### Computed band gaps across crystals that contain zinc

None of the values below were measured. The band gaps of these 10 crystals that contain zinc were calculated with LDA in Quantum ESPRESSO. Structural relaxation was done beforehand, with PBEsol. The mean atomic mass is not a result of the calculations. It follows directly from the chemical formula.

| crystal | structure | band gap (eV) | mean atomic mass (u) |
|---|---|---|---|
| ZnO | zinc blende | 0.64 | 40.7 |
| ZnBe2N2 | P-3m1 | 3.34 | 22.3 |
| ZnCu2SiS4 | I-4 | 1.54 | 43.6 |
| MgZnSe2 | P3m1 | 1.44 | 61.9 |
| ZnGeAsP | R3m | 0.00 | 61.0 |
| Mg3ZnO4 | P4/mmm | 2.62 | 25.3 |
| Li2ZnSiS4 | I-4 | 3.17 | 29.4 |
| ZnCdTe2 | P3m1 | 0.58 | 108.2 |
| MgZn2Cd3S6 | P3m1 | 1.22 | 57.1 |
| Mg3Zn2CdTe6 | P31m | 1.17 | 90.1 |

Where the mean atomic mass is higher, the band gap is mostly smaller. Not every pair fits. With a mean atomic mass of 61.9 u, MgZnSe2 is ahead of ZnO at 40.7 u, but its band gap of 1.44 eV is larger than the 0.64 eV of ZnO.

As a rule, LDA gives band gaps that are smaller than those found by measurement.